For this exercise we took 10 crystals that contain silicon and calculated their Poisson's ratio, elastic constant C33, volume per atom and transverse speed of sound with PET-OMat-S, using UPET. The results are in the table.

```
crystal	Poisson's ratio	C33 (GPa)	volume per atom (Å³)	transverse speed of sound (km/s)
Si9Sn (I-4)	0.225	135	21.6	4.3
NiPtSi4 (R-3m)	0.431	165	14.9	1.7
ZrWSi (P3m1)	0.358	240	18.3	2.2
TiSi3C4 (P-4m2)	0.305	331	11.2	5.0
Si4PbC5 (P3m1)	0.195	422	11.9	4.9
Si3Ge3N8 (R3)	0.264	440	10.7	5.1
TaWSi2C4 (P3m1)	0.326	442	12.1	3.2
Si5PbC6 (P31m)	0.173	467	11.6	5.5
TiCo6Si6 (P6/mmm)	0.238	486	11.7	4.6
ZrCo6Si6 (P6/mmm)	0.245	496	12.1	4.4
```

When we sorted the crystals by transverse speed of sound, the Poisson's ratio mostly went the other way: where the transverse speed of sound was higher, the Poisson's ratio was usually lower. The trend breaks for TiSi3C4 and Si9Sn. Although the transverse speed of sound of TiSi3C4 is higher (5.0 km/s, compared with 4.3 km/s for Si9Sn), the Poisson's ratio of TiSi3C4 is higher (0.305, compared with 0.225). The highest Poisson's ratio in the table belonged to NiPtSi4, with 0.431, and the lowest to Si5PbC6, with 0.173.